**Maximum atomic spin moment, electron affinity and ionisation energy of films that contain lithium, as calculated**

Let's start with the table. It holds the maximum atomic spin moment, electron affinity and ionisation energy of 6 films that contain lithium, all computed with PBE in Quantum ESPRESSO 7.5.

| crystal | crystal structure | film | max. spin moment of an atom (μB) | electron affinity (eV) | ionisation energy (eV) |
|---|---|---|---|---|---|
| LiCrSeS(11-20) | R3m | 7.2 Å | 2.71 | 4.592 | 4.61 |
| Li2CrO3(001) | C2/c | 9.3 Å | 1.48 | 3.395 | 3.91 |
| Rb2LiFeF6(11-20) | P-3m1 | 12.1 Å | 3.91 | 4.680 | 5.79 |
| LiNiO2(100) | C2/m | 4.8 Å | 0.63 | 6.323 | 6.59 |
| LiMnAsO4(100) | I-4 | 10.0 Å | 3.87 | 4.437 | 6.08 |
| LiCoF4(010) | P2_1/c | 9.6 Å | 2.92 | 7.630 | 7.75 |

The maximum atomic spin moment spans from 0.63 μB for LiNiO2(100) up to 3.91 μB for Rb2LiFeF6(11-20). In this table there is no clear connection between the maximum atomic spin moment and the ionisation energy. Group the crystals into those that contain oxygen, 3 of them, and the others. The mean maximum atomic spin moment is 1.99 μB for the first group and 3.18 μB for the second.